This brief collects calculated values of mean nearest-neighbour distance and surface energy for 6 films with (001) faces. All calculations were done with MACE-MPA-0 in MACE.

| crystal | crystal structure | film | mean nearest-neighbour distance (Å) | surface energy (J/m²) |
|---|---|---|---|---|
| KNaTe(001) | Pnma | 4.6 Å | 3.1598 | 0.243 |
| Na3AlP2(001) | Ibam | 6.7 Å | 2.5619 | 0.543 |
| GaAu(001) | Pnma | 6.5 Å | 2.6295 | 0.581 |
| YNi(001) | Pnma | 8.1 Å | 2.6412 | 1.199 |
| MnGe(001) | P2_13 | 7.0 Å | 2.4645 | 1.224 |
| NbSi2(001) | I4/mmm | 4.1 Å | 2.5236 | 1.831 |

The mean nearest-neighbour distance ranges from 2.4645 Å for MnGe(001) to 3.1598 Å for KNaTe(001). As a rule, the mean nearest-neighbour distance is smaller where the surface energy is higher, though the trend is not strict. For YNi(001) and Na3AlP2(001), the relation is reversed. The surface energy of YNi(001) is higher (1.199 J/m² against 0.543 J/m²), but its mean nearest-neighbour distance is larger (2.6412 Å against 2.5619 Å).